# Films with (100) faces: density of states near the Fermi level, work function and maximum atomic spin moment

Here are density of states near the Fermi level, work function and maximum atomic spin moment for 6 films with (100) faces. The calculations used WC and were carried out in SIESTA 5.4.2. Geometries were taken from a PBEsol relaxation done beforehand.

```
crystal	crystal structure	film	DOS within 0.2 eV of the Fermi level (states/eV per atom)	work function (eV)	max. spin moment of an atom (μB)
MnGaNi2(100)	I4/mmm	3.7 Å	0.59	4.195	4.140
LaMnRuSi2(100)	I-4m2	4.1 Å	0.88	3.328	3.452
FeCo2Ni(100)	I-4m2	3.5 Å	1.29	4.344	3.015
FeCoNi(100)	I4mm	4.9 Å	1.23	4.080	2.914
CoCu4(100)	C2/m	11.0 Å	0.82	4.712	1.589
Co2C(100)	Pnnm	10.8 Å	0.94	4.399	0.920
```

A larger maximum atomic spin moment tends to go with a smaller work function. MnGaNi2(100) and LaMnRuSi2(100) run against this tendency. The maximum atomic spin moment of MnGaNi2(100) is larger, at 4.140 μB against 3.452 μB. Yet its work function is larger, at 4.195 eV against 3.328 eV. The work function ranges from 3.328 eV for LaMnRuSi2(100) to 4.712 eV for CoCu4(100).